Computed net spin moment per atom and formation energy for crystals that contain oxygen

For 8 crystals that contain oxygen, the net spin moment per atom and formation energy given below were calculated with PBEsol in Quantum ESPRESSO. The mean atomic mass requires no calculation, since the formula alone fixes it.

\begin{tabular}{lrrrr}
\hline
crystal & structure & net moment per atom (μB) & mean atomic mass (u) & formation energy (eV/atom) \\
\hline
TiMnO3 & R-3 & 1.00 & 30 & -2.4667 \\
Ti3VO8 & C222 & 0.08 & 27 & -2.9466 \\
SrVO3 & cubic perovskite & 0.00 & 37 & -2.8892 \\
TaNb2VO8 & Pm & 0.22 & 45 & -2.6273 \\
KHf2FeO6 & Amm2 & 0.50 & 55 & -2.5184 \\
Zr6HfMoO16 & I222 & 0.08 & 45 & -3.2635 \\
Hf2TiVO8 & Cmm2 & 0.08 & 49 & -3.1343 \\
Mn2MoSiO7 & Cm & 0.91 & 31 & -2.0299 \\
\hline
\end{tabular}

At the top of the net spin moment per atom scale stands TiMnO3 with 1.00 μB, at the bottom SrVO3 with 0.00 μB. Crystals with a higher formation energy tend to have a larger net spin moment per atom as well. Compared with Zr6HfMoO16, SrVO3 has a higher formation energy (-2.8892 eV/atom against -3.2635 eV/atom) but a smaller net spin moment per atom (0.00 μB against 0.08 μB), contrary to the trend.